Crystals of four elements and their calculated formation energy, shear modulus and Poisson's ratio

This table reports calculated formation energy, shear modulus and Poisson's ratio for 14 crystals of four elements. The calculations were made with SevenNet-l3i5 in SevenNet 0.13.0.

| crystal | structure | formation energy (eV/atom) | shear modulus (GPa) | Poisson's ratio |
|---|---|---|---|---|
| TiTa2Cr2C5 | I4/mmm | -0.31 | 148 | 0.264 |
| TiSiSn2O8 | Immm | -2.14 | 100 | 0.284 |
| HfSiGe2O8 | P2 | -2.27 | 88 | 0.320 |
| MnFeNi9Pt | Amm2 | -0.08 | 74 | 0.335 |
| Ba2RuSnO6 | Fm-3m | -1.91 | 70 | 0.298 |
| ZnIn2SiO6 | R-3 | -1.75 | 64 | 0.303 |
| TiNbAl2Ru4 | R-3m | -0.73 | 62 | 0.362 |
| In2CdGeO6 | R3 | -1.48 | 52 | 0.341 |
| LiNb4O5F | P4/mmm | -2.18 | 48 | 0.362 |
| Hf3Al2W3C4 | P3m1 | -0.32 | 44 | 0.381 |
| Al4CoNiPd2 | I4mm | -0.72 | 32 | 0.401 |
| Ca2Sc2As2C | P-6m2 | -0.65 | 25 | 0.345 |
| GaCuHg2S4 | Ama2 | -0.34 | 20 | 0.352 |
| BaPbSO5 | Cm | -1.90 | 13 | 0.331 |

The formation energy ranges from -2.27 eV/atom for HfSiGe2O8 to -0.08 eV/atom for MnFeNi9Pt. Across this set, the Poisson's ratio gives no reliable indication of the formation energy.